Calculated values of electron affinity and band gap across single layers that contain oxygen

For 11 single layers that contain oxygen, we calculated the electron affinity and band gap with LDA, using SIESTA, and the results are collected in the table below.

| crystal | electron affinity (eV) | band gap (eV) |
|---|---|---|
| LiClO4 | 2.0 | 6.1 |
| LiHO | 0.7 | 4.7 |
| PbSeO3 | 2.5 | 3.5 |
| MgO | 1.7 | 3.3 |
| LiBrO4 | 5.3 | 3.1 |
| PbO | 2.1 | 2.6 |
| CdH2O2 | 2.1 | 2.4 |
| SnPb2O3 | 2.2 | 2.4 |
| LiIO4 | 6.5 | 2.0 |
| Bi2S2O | 4.5 | 0.9 |
| CrBrO | 4.6 | 0.3 |

In general, the band gap is smaller where the electron affinity is larger, although the trend is not strict. The trend does not hold for PbSeO3 and PbO. Although the electron affinity of PbSeO3, 2.5 eV, is larger than that of PbO, 2.1 eV, its band gap is larger, at 3.5 eV against 2.6 eV. The electron affinity ranges from 0.7 eV for LiHO up to 6.5 eV for LiIO4.